# Calculated transverse speed of sound, bulk modulus and density of crystals of two elements

For each of 9 crystals of two elements, the table gives the transverse speed of sound, bulk modulus and density, computed with MACE-MPA-0 using the MACE 0.3.16 code.

| crystal | transverse speed of sound (km/s) | bulk modulus (GPa) | density (g/cm³) |
|---|---|---|---|
| Co4Pd (I4/mmm) | 3.122 | 192 | 9.54 |
| ZrRu (CsCl type) | 2.850 | 191 | 9.07 |
| Th2Zn17 (R-3m) | 2.415 | 91 | 8.31 |
| Fe3Ni2 (Immm) | 2.830 | 156 | 8.21 |
| RuO2 (Pa-3) | 3.961 | 285 | 7.35 |
| Ge2O3 (P2_1/c) | 3.068 | 97 | 5.53 |
| PrB6 (Pm-3m) | 4.346 | 198 | 4.71 |
| SrO (P6_3/mmc) | 2.662 | 67 | 4.08 |
| Mg7Nb (Fm-3m) | 2.931 | 49 | 2.55 |

As a loose trend, the bulk modulus is higher in those crystals whose transverse speed of sound is higher. The trend is not without exceptions. The transverse speed of sound of Ge2O3 is higher than that of ZrRu, 3.068 km/s compared with 2.850 km/s, but the bulk modulus of Ge2O3 is lower: 97 GPa against 191 GPa. The transverse speed of sound of Co4Pd (3.122 km/s) is close to that of Ge2O3 (3.068 km/s), but the bulk modulus is not: 192 GPa for Co4Pd, 97 GPa for Ge2O3.